## Table of Poisson's ratio, maximum atomic spin moment and longitudinal speed of sound for crystals of the CsCl type

This table holds calculated Poisson's ratio, maximum atomic spin moment and longitudinal speed of sound for 16 crystals of the CsCl type, obtained with PBEsol in VASP.

```
crystal,Poisson's ratio,max. spin moment of an atom (μB),longitudinal speed of sound (km/s)
LiGd,0.2466,7.005,3.021
GdZn,0.3018,6.940,3.446
GdAg,0.3328,6.834,3.316
GdCu,0.3050,6.825,3.593
MnRh,0.2993,3.381,5.836
FeRh,0.3320,3.134,5.826
MnCo,0.2815,2.733,6.619
FeCo,0.3012,2.714,6.318
FeRu,0.3180,2.371,6.137
MnFe,0.3097,1.622,6.870
HfV,0.3887,1.359,3.554
TaFe,0.3616,1.060,4.898
GaFe,0.3023,0.714,5.995
CePt,0.4431,0.654,3.141
CoSn,0.4388,0.631,4.042
HfCu,0.4034,0.000,3.833
```

For maximum atomic spin moment, the extremes were LiGd at 7.005 μB and HfCu at 0.000 μB. On the whole, the Poisson's ratio fell as the maximum atomic spin moment rose, though not in every case. One exception was GdAg: its maximum atomic spin moment was larger than that of FeCo (6.834 μB against 2.714 μB), yet its Poisson's ratio was higher (0.3328 against 0.3012). For the crystals that contain gadolinium, 4 in all, the mean maximum atomic spin moment came to 6.901 μB. The others averaged 1.698 μB.